# Crystals of space group R3m: elastic constant C13 and elastic constant C12

For 13 crystals of space group R3m we calculated the elastic constant C13 and elastic constant C12 with PBEsol in VASP, and the results are gathered in the table below. The mean atomic mass in the table was not calculated but simply worked out from each formula.

```
crystal,C13 (GPa),mean atomic mass (u),C12 (GPa)
Al4PN3,91.4,22.62,75.0
TiSi3C4,83.5,22.52,113.4
Si3Ge,39.3,39.22,48.6
Al3In2As3P2,38.8,59.73,46.3
Li2Ag2BrCl3,34.1,51.98,29.0
AlGa2In2As5,34.0,77.07,42.2
Al3Ga2SbAs4,34.0,64.18,39.8
GaIn4Sb2P3,33.2,86.54,39.5
Al2SbAs,33.1,62.66,37.9
AgAuI2,31.7,139.66,37.1
MgZnCd3Te5,28.0,106.49,31.3
InCdBiTe,23.9,140.95,28.2
CsGeCl3,8.4,62.38,5.6
```

As a rule of thumb for this table, a higher elastic constant C13 goes along with a higher elastic constant C12, though not in every case. The tendency does not hold for Li2Ag2BrCl3 and GaIn4Sb2P3. Although the elastic constant C13 of Li2Ag2BrCl3 is higher (34.1 GPa against 33.2 GPa), its elastic constant C12 is lower than that of GaIn4Sb2P3 (29.0 GPa against 39.5 GPa). Of all the crystals in the table, TiSi3C4 has the highest elastic constant C12 at 113.4 GPa, while CsGeCl3 has the lowest at 5.6 GPa.